In this example, 6 crystals of space group F-43m that contain fluorine are compared. Their maximum atomic spin moment, density and lattice parameter a were calculated with PBEsol, using Quantum ESPRESSO. The mean atomic mass is not calculated in the same way as the other columns. It is obtained from the formula alone.

```
crystal	max. spin moment of an atom (μB)	density (g/cm³)	a (Å)	mean atomic mass (u)
CsRbMnHgF6	2.466	4.940	9.2464	58.79
VTlAgF6	0.783	5.210	8.4734	53.02
VInAgF6	0.789	4.250	8.4614	43.07
CsRbMnF6	2.376	3.888	8.7141	43.03
CsRbKCrF6	2.353	4.041	8.8624	42.35
NaVAgF6	0.781	3.358	8.3638	32.87
```

A larger lattice parameter a mostly goes with a larger maximum atomic spin moment in this table, but not in every case. The trend does not hold everywhere. Compared with VInAgF6, VTlAgF6 has a larger lattice parameter a (8.4734 Å against 8.4614 Å), but its maximum atomic spin moment is smaller (0.783 μB against 0.789 μB). Of all crystals in the table, CsRbMnHgF6 has the largest lattice parameter a, 9.2464 Å, while NaVAgF6 has the smallest lattice parameter a, 8.3638 Å.